The table lists the band gap, effective electron mass, mean nearest-neighbour distance and effective hole mass of 14 crystals that contain scandium, calculated with rVV10 in the unnamed code.

| crystal | structure | band gap (eV) | electron mass (mₑ) | mean nearest-neighbour distance (Å) | hole mass (mₑ) |
|---|---|---|---|---|---|
| ScAl2InN4 | P3m1 | 1.506 | 0.3 | 1.9775 | 0.82 |
| Sc2Ge2S5 | P-3m1 | 1.079 | 0.4 | 2.6294 | 0.59 |
| ScB2N3 | Fmm2 | 0.991 | 0.6 | 1.5552 | 1.27 |
| Sc2Ge2SeS4 | P3m1 | 0.990 | 0.3 | 2.6611 | 0.72 |
| Sc2Ge2Se5 | P-3m1 | 0.837 | 0.2 | 2.7559 | 0.63 |
| ScPbAsI2 | P-6m2 | 0.729 | 1.0 | 3.0152 | 0.72 |
| Sc2Ge2Te5 | P-3m1 | 0.723 | 0.5 | 2.9566 | 0.81 |
| ScGeSnSbSeS4 | P3m1 | 0.651 | 0.6 | 2.7277 | 0.75 |
| ScGeSnSbSe2S3 | P3m1 | 0.607 | 0.6 | 2.7443 | 0.45 |
| Sc4GeTe7 | P-3m1 | 0.515 | 0.7 | 2.9208 | 0.40 |
| ScBN2 | Pmma | 0.494 | 0.3 | 1.6155 | 0.69 |
| Sc2TeSe2 | R3m | 0.423 | 0.5 | 2.7651 | 0.41 |
| Sc2GeTe2S2 | R3m | 0.399 | 0.5 | 2.6963 | 0.29 |
| ScInTe3 | Cmc2_1 | 0.296 | 0.4 | 2.8595 | 0.34 |

Of all entries, ScB2N3 gave the largest effective hole mass (1.27 mₑ) and Sc2GeTe2S2 the smallest (0.29 mₑ). Where the effective hole mass was larger, the band gap was usually larger too.

Against this, Sc2Ge2Te5 had a larger effective hole mass than Sc2Ge2S5 (0.81 mₑ and 0.59 mₑ), while its band gap was smaller (0.723 eV and 1.079 eV). ScAl2InN4 and Sc2Ge2Te5 had nearly the same effective hole mass (0.82 mₑ and 0.81 mₑ) but clearly different band gaps (1.506 eV and 0.723 eV).